### Ionisation energy, minimum direct gap and electron affinity of films that contain nitrogen

The table below gives calculated values of the ionisation energy, minimum direct gap and electron affinity for 6 films that contain nitrogen. All calculations used PBE0 as implemented in the unnamed code. For the geometries, we relied on an earlier relaxation with PBE.

| crystal | crystal structure | film | ionisation energy (eV) | minimum direct gap (eV) | electron affinity (eV) |
|---|---|---|---|---|---|
| In4P3N(11-20) | R3m | 10.2 Å | 5.933 | 1.8 | 4.2 |
| ScAl3Ga2N6(010) | C2/m | 8.9 Å | 5.943 | 2.0 | 3.9 |
| YScInN3(100) | Imm2 | 10.0 Å | 4.596 | 1.5 | 3.1 |
| ScN(001) | rock salt | 11.3 Å | 4.435 | 1.7 | 2.7 |
| Y2ScInN4(100) | I4/mmm | 4.8 Å | 4.118 | 2.0 | 2.1 |
| YSc2N3(010) | C2/m | 9.9 Å | 3.692 | 2.4 | 1.4 |

In4P3N(11-20) shows the largest electron affinity in the set, 4.2 eV, and YSc2N3(010) the smallest, 1.4 eV. With few exceptions, the ionisation energy is higher where the electron affinity is larger. Exceptions do occur. In4P3N(11-20) has a larger electron affinity than ScAl3Ga2N6(010) (4.2 eV against 3.9 eV), yet its ionisation energy is lower (5.933 eV against 5.943 eV). A mean electron affinity of 2.2 eV is found for the 3 crystals that contain yttrium, and one of 3.6 eV for all others.